**Crystals of two elements compared by volume per atom, Drude plasma energy, density of states near the Fermi level and maximum zone-centre phonon frequency without LO shift**

The table lists the volume per atom, Drude plasma energy, density of states near the Fermi level and maximum zone-centre phonon frequency without LO shift of 6 crystals of two elements, all calculated with r2SCAN in the unnamed plane-wave code.

```
crystal,structure,volume per atom (Å³),Drude plasma energy (eV),DOS within 0.2 eV of the Fermi level (states/eV per atom),"max. phonon at Γ, no LO shift (cm⁻¹)"
InAg,WC type,20.61,7.57,0.3,151
TiPt3,Cu3Au type,15.07,2.54,0.4,171
Ta2Re3,R-3m,15.91,6.21,0.6,201
NaAg2,cubic Laves,20.68,6.09,0.3,214
IrRu5,R32,13.61,8.03,0.8,255
ScGa3,Cu3Au type,16.92,7.14,0.4,256
```

Crystals with a larger volume per atom tend to have a lower density of states near the Fermi level, though not in every case. Take Ta2Re3 and TiPt3: the volume per atom is larger for Ta2Re3 (15.91 Å³ against 15.07 Å³), but the density of states near the Fermi level is higher (0.6 states/eV per atom against 0.4 states/eV per atom).